## Table of maximum shift of a host atom, defect formation energy and outward shift of the neighbours for silicon vacancies in crystals that contain germanium

Calculated data: maximum shift of a host atom, defect formation energy and outward shift of the neighbours of 11 silicon vacancies in crystals that contain germanium. Method: PBEsol. Program: GPAW.

```
crystal   crystal structure                                       defect  max. shift of a host atom (Å)  defect formation energy (eV)  mean outward shift of neighbours (Å)
SiGeO4                 P2_1                 Si vacancy, cell of 23 atoms                          0.642                          15.1                                 −0.27
Si4Ge7Sn               P3m1   Si vacancy (site 4 of 4), cell of 35 atoms                          0.826                           2.2                                 −0.40
SiGe3                 P-4m2                 Si vacancy, cell of 31 atoms                          0.373                           2.7                                 −0.35
Si5Ge3                 P3m1   Si vacancy (site 5 of 5), cell of 31 atoms                          2.010                           2.4                                 −0.58
Si7Ge5                   Cm   Si vacancy (site 2 of 7), cell of 35 atoms                          0.275                           3.0                                 −0.24
Si6Ge7Sn                 R3   Si vacancy (site 1 of 2), cell of 27 atoms                          0.580                           2.5                                 −0.34
Si2GeC                 P3m1   Si vacancy (site 5 of 6), cell of 35 atoms                          0.460                           2.8                                  0.06
Si14GeC                P3m1  Si vacancy (site 6 of 14), cell of 47 atoms                          0.338                           3.4                                  0.22
SiGe                     Cm   Si vacancy (site 4 of 4), cell of 31 atoms                          1.990                           2.5                                 −0.54
Mo2SiGe3             Pmc2_1                 Si vacancy, cell of 23 atoms                          0.195                           3.1                                 −0.05
Si9Ge                   R3m   Si vacancy (site 6 of 9), cell of 39 atoms                          0.737                           3.1                                 −0.34
```

The maximum shift of a host atom mostly runs against the outward shift of the neighbours. A larger outward shift of the neighbours tends to mean a smaller maximum shift of a host atom. An example that breaks the trend is the Si vacancy in SiGeO4, whose outward shift of the neighbours of −0.27 Å is larger than the −0.35 Å of the Si vacancy in SiGe3, but whose maximum shift of a host atom of 0.642 Å is larger than the 0.373 Å of the Si vacancy in SiGe3. The Si vacancy in Si2GeC and the Si vacancy in Si7Ge5 also break the trend. The Si vacancy in Si2GeC has the larger outward shift of the neighbours (0.06 Å against −0.24 Å), but its maximum shift of a host atom of 0.460 Å is larger than the 0.275 Å of the Si vacancy in Si7Ge5. The outward shift of the neighbours of the Si vacancy in Si14GeC is 0.22 Å, the largest here. The outward shift of the neighbours of the Si vacancy in Si5Ge3 is −0.58 Å, the smallest here. The defects are neutral. Their energies are for atoms exchanged with the pure elements.